We calculated effective hole mass, volume per atom and Debye temperature for 10 crystals of space group Pm with PBE, running the unnamed code. The values follow.

| crystal | hole mass (mₑ) | volume per atom (Å³) | elastic Debye temperature (K) |
|---|---|---|---|
| Be2Al3GaO8 | 2.530 | 10.8 | 656 |
| Si4GePbN8 | 1.563 | 12.1 | 554 |
| SiGe2SnO8 | 1.421 | 10.0 | 702 |
| Si5GeN8 | 1.112 | 11.0 | 840 |
| KNaH2S2 | 1.044 | 21.7 | 217 |
| V3Bi3N8 | 0.927 | 16.8 | 244 |
| Zr2As3PS12 | 0.899 | 28.2 | 187 |
| MgZnCd2S3O | 0.510 | 21.9 | 238 |
| Al4SbAsP2 | 0.249 | 23.7 | 403 |
| Sb4Te4SeS | 0.184 | 33.0 | 129 |

Si5GeN8 has the highest Debye temperature in the table, 840 K. The lowest belongs to Sb4Te4SeS, with 129 K. A higher Debye temperature tends to go with a smaller volume per atom, with some exceptions. The tendency fails for Al4SbAsP2 and KNaH2S2: Debye temperature 403 K against 217 K, volume per atom 23.7 Å³ against 21.7 Å³. The crystal with the higher Debye temperature, Al4SbAsP2, has the larger volume per atom. The 3 crystals that contain germanium have a mean Debye temperature of 699 K, the others one of 296 K.